The values in the table were obtained from PBEsol+D3 calculations in GPAW and cover the minimum direct gap, lattice parameter a and density of 7 crystals of space group Imm2.

| crystal | minimum direct gap (eV) | a (Å) | density (g/cm³) |
|---|---|---|---|
| In2BAsP2 | 0.673 | 3.80 | 5.1 |
| GaIn2AsP2 | 0.611 | 4.08 | 5.0 |
| GaIn2P3 | 0.902 | 4.03 | 4.7 |
| AlIn2AsP2 | 1.107 | 4.09 | 4.5 |
| AlGa2As2P | 1.348 | 3.95 | 4.4 |
| LiSe2ClO2 | 0.960 | 5.06 | 3.1 |
| LiS2ClO2 | 2.151 | 5.12 | 1.9 |

Of the crystals in the table, LiS2ClO2 had the largest lattice parameter a, at 5.12 Å, and In2BAsP2 the smallest lattice parameter a, at 3.80 Å. A higher density tended to go with a smaller lattice parameter a in this set.

Against this tendency, GaIn2AsP2 had a higher density than AlGa2As2P (5.0 g/cm³ against 4.4 g/cm³) but a lattice parameter a that was larger (4.08 Å against 3.95 Å). The 4 crystals that contain arsenic had a mean lattice parameter a of 3.98 Å, against 4.74 Å for the remaining crystals.